# Computed effective hole mass, band gap and effective electron mass of crystals that contain bismuth

Calculations with r2SCAN+D3(BJ) in VASP 6.6.1 supply the effective hole mass, band gap and effective electron mass of 7 crystals that contain bismuth, and the table collects the results. It should be kept in mind that the geometries come from a prior relaxation with PBE.

\begin{tabular}{lrrrr}
\hline
crystal & structure & hole mass (mₑ) & band gap (eV) & electron mass (mₑ) \\
\hline
AlBiSe3 & R3c & 0.50 & 1.2 & 0.8 \\
K2CuBiCl6 & Fm-3m & 0.51 & 1.2 & 0.4 \\
K2CuBiBr6 & Fm-3m & 0.43 & 0.9 & 0.3 \\
Cs2TlBiBr6 & Fm-3m & 0.20 & 2.1 & 0.3 \\
Ag3Bi2SbS6 & P-3m1 & 0.29 & 0.4 & 0.2 \\
K2CuBiI6 & Fm-3m & 0.34 & 0.5 & 0.2 \\
Bi2SeO2 & I4/mmm & 0.52 & 0.7 & 0.2 \\
\hline
\end{tabular}

The effective hole mass ranges from 0.20 mₑ for Cs2TlBiBr6 up to 0.52 mₑ for Bi2SeO2, so these two crystals mark the smallest and the largest effective hole mass in the table. Comparing the effective hole mass with the effective electron mass across the table, we find no consistent pattern connecting them. Along K2CuBiCl6 0.51 mₑ, K2CuBiBr6 0.43 mₑ, K2CuBiI6 0.34 mₑ, where only one element changes down its group, the effective hole mass decreases from each crystal to the next.